Maximum atomic spin moment and maximum gap near the Fermi level across point defects in crystals that contain zirconium

Using VASP 6.6.1 and r2SCAN, the maximum atomic spin moment and maximum gap near the Fermi level were calculated for 19 point defects in crystals that contain zirconium, as listed in the table below.

```
crystal,crystal structure,defect,max. spin moment of an atom (μB),max. gap near the Fermi level (eV)
Zr3HfO8,I-42m,"Y-doped, cell of 48 atoms",0.1,4.63
ZrHfO4,P-4m2,25% Y,0.1,4.68
Ba4Zr3O10,I4/mmm,"Na-doped, cell of 34 atoms",0.1,3.68
ZrHfGe2O8,I-4,25% Ga,0.1,4.56
Ba2ZrO4,I4/mmm,"Cs-doped, cell of 35 atoms",0.2,3.60
ZrHf3O8,Amm2,"Sc-doped, cell of 24 atoms",0.2,4.55
La4Zr3HfO14,R-3m,"F-doped, cell of 44 atoms",0.2,2.96
Li2ZrTeO6,R3,"Nb-doped, cell of 40 atoms",0.2,3.58
ZrSiO4,I4_1/a,"B-doped, cell of 60 atoms",0.2,4.35
NaLaZr2O6,Imm2,"La vacancy, cell of 39 atoms",0.3,4.13
ZrO2,P4_2/nmc,"Ag-doped, cell of 24 atoms",0.3,3.21
Zr2HfTiO8,I-42m,"P-doped, cell of 24 atoms",0.3,0.99
Ba2ZrTiO6,Fm-3m,"N-doped, cell of 40 atoms",0.5,1.79
SrZrO3,cubic perovskite,16.7% N,0.5,2.20
Mg2ZrO4,I-42d,6.25% N,0.6,2.07
ZrSe2,P2_1/c,12.5% Ta,0.6,0.35
Mg2Zr3O8,P6_3mc,"Mg-on-Zr antisite, cell of 26 atoms",0.7,2.93
ZrTi3O8,P2,"Ti interstitial, cell of 25 atoms",0.8,2.50
BaSrZrTiO6,F-43m,"Zr-on-Ba antisite, cell of 40 atoms",1.0,2.82
```

- Looking at the maximum gap near the Fermi level, ZrSe2 with 12.5% Ta is at the low end of the table with 0.35 eV and ZrHfO4 with 25% Y at the high end with 4.68 eV.
- As a rule, the maximum atomic spin moment goes down as the maximum gap near the Fermi level goes up, though not in every case.
- The Mg-on-Zr antisite in Mg2Zr3O8 does not fit this tendency. Its maximum gap near the Fermi level is larger than that of P-doped Zr2HfTiO8 (2.93 eV against 0.99 eV), yet its maximum atomic spin moment is larger (0.7 μB against 0.3 μB).